For 12 crystals that contain carbon I have put together the maximum zone-centre phonon frequency without LO shift, Debye temperature and Young's modulus below. None of these numbers are measured. They come from SevenNet-0 calculations run in SevenNet.

```
crystal             max. phonon at Γ, no LO shift (cm⁻¹)  elastic Debye temperature (K)  Young's modulus (GPa)
RbAuC2N2 (R-3)                                   2146.77                          104.3                      8
HfTiC (R3m)                                       541.50                          301.9                    117
Ta3NbCr2C6 (P3)                                   736.24                          344.0                    145
WSiC2 (P-4m2)                                     685.43                          345.1                    128
Hf4C3O (R-3m)                                     606.38                          416.6                    280
Ti3Ta3Si2C4 (P3m1)                                643.12                          447.3                    224
Hf6TaNbC8 (C2/m)                                  660.84                          492.8                    365
HfTa2Nb2C5 (R3m)                                  627.58                          507.6                    350
TiMoC (I-4m2)                                     750.07                          539.3                    251
NbCrC2 (R-3m)                                     658.64                          556.9                    242
HfTi3CN3 (P4mm)                                   604.09                          661.2                    365
Ti2VCN2 (P-3m1)                                   533.12                          681.0                    270
```

As a rough guide, the crystals whose Young's modulus is higher are mostly also the ones whose Debye temperature is higher. Compare Hf6TaNbC8 with Ti2VCN2: the Young's modulus is 365 GPa for Hf6TaNbC8 and 270 GPa for Ti2VCN2, so Hf6TaNbC8 has the higher Young's modulus. Even so, its Debye temperature of 492.8 K is lower than the 681.0 K of Ti2VCN2. Of the crystals in the table, Ti2VCN2 has the highest Debye temperature (681.0 K) and RbAuC2N2 the lowest Debye temperature (104.3 K).